The table below lists the maximum shift of a host atom and defect formation energy of 10 point defects in crystals that contain titanium. All values were calculated with PET-OMat-S in UPET 0.3.1.

| crystal | crystal structure | defect | max. shift of a host atom (Å) | defect formation energy (eV) |
|---|---|---|---|---|
| Ti6AgAu | Fm-3m | Ag vacancy, cell of 31 atoms | 0.029 | 2.1 |
| HfTi2CN2 | P-3m1 | Hf vacancy, cell of 23 atoms | 0.088 | 3.5 |
| Ti3SiC2 | P6_3/mmc | Ti vacancy (6-fold site), cell of 47 atoms | 0.101 | 7.2 |
| ZrTiN | Pmn2_1 | Ti-on-Zr antisite, cell of 24 atoms | 0.087 | 0.0 |
| TiH2 | fluorite | H vacancy, cell of 47 atoms | 0.043 | 0.8 |
| Zr3TiN2 | Amm2 | N interstitial, cell of 25 atoms | 0.189 | −2.7 |
| ZrTiWSi6 | P2 | Zr vacancy, cell of 35 atoms | 0.163 | 3.5 |
| TiNbAl12W2 | Pmmm | W vacancy, cell of 31 atoms | 0.100 | 0.6 |
| TiSi | Pnma | Si vacancy, cell of 31 atoms | 0.151 | 0.9 |
| TiMoN2 | P-6m2 | Mo vacancy, cell of 35 atoms | 0.206 | 1.9 |

For the Mo vacancy in TiMoN2, the maximum shift of a host atom is largest in the table, at 0.206 Å. For the Ag vacancy in Ti6AgAu, it is smallest, at 0.029 Å. A clear link between defect formation energy and maximum shift of a host atom is not apparent in this set of crystals.

The defect energies are given for neutral defects, with atoms exchanged with the pure elements.